### A survey of crystals of space group I-4 by calculated band gaps

The table below collects the calculated band gaps of 7 crystals of space group I-4, obtained with PBE in SIESTA. The structures used here had been relaxed beforehand with PBEsol. The mean atomic mass is given by the chemical formula alone and was not calculated. Band gaps calculated with PBE are usually smaller than measured ones.

| crystal | band gap (eV) | mean atomic mass (u) |
|---|---|---|
| Y2WSiO8 | 2.84 | 43.14 |
| SrCaHfRuO6 | 0.00 | 50.33 |
| AlGa4N5 | 2.33 | 37.59 |
| SrCaHfIrO6 | 0.00 | 59.44 |
| ZrTi2SnO8 | 2.33 | 36.14 |
| AlGaIn2N4 | 1.15 | 47.80 |
| YNbSi2O8 | 2.70 | 30.50 |

As a rule, the mean atomic mass tends to be lower where the band gap is larger. For Y2WSiO8, the band gap of 2.84 eV exceeds the 2.33 eV of ZrTi2SnO8, yet its mean atomic mass is higher, 43.14 u against 36.14 u, contrary to the trend.